Using LDA in SIESTA, work function and density of states near the Fermi level were calculated for 10 films with (11-20) faces that contain carbon, and the table gives the results. All structures come from an earlier relaxation with PBEsol, a different method.

\begin{tabular}{lrrrr}
\hline
crystal & crystal structure & film & work function (eV) & DOS within 0.2 eV of the Fermi level (states/eV per atom) \\
\hline
Si2GeC(11-20) & R3m & 10.0 Å & 4.6 & 0.32 \\
HfTiC(11-20) & R3m & 7.9 Å & 2.9 & 0.87 \\
VSiC2(11-20) & R3m & 7.7 Å & 4.6 & 0.41 \\
Si5Ge4C(11-20) & R3m & 5.6 Å & 4.8 & 0.33 \\
Zr2Hf2CN3(11-20) & P-3m1 & 6.3 Å & 3.2 & 0.65 \\
HfWCN(11-20) & P3m1 & 7.4 Å & 4.0 & 0.54 \\
Ge3C(11-20) & P-6m2 & 3.6 Å & 4.8 & 0.28 \\
ZrTaC2(11-20) & R-3m & 8.0 Å & 3.6 & 0.29 \\
TaNbC(11-20) & P3m1 & 4.7 Å & 3.4 & 0.80 \\
ZrTi2CN2(11-20) & P3m1 & 6.2 Å & 3.3 & 0.46 \\
\hline
\end{tabular}

- For the 3 crystals that contain germanium, the mean work function comes to 4.7 eV. The other crystals give a mean of 3.6 eV.
- In most cases, the density of states near the Fermi level is lower where the work function is larger.
- Compare VSiC2(11-20) with ZrTaC2(11-20): VSiC2(11-20) has the larger work function, 4.6 eV against 3.6 eV, and still its density of states near the Fermi level (0.41 states/eV per atom) is higher than that of ZrTaC2(11-20) (0.29 states/eV per atom).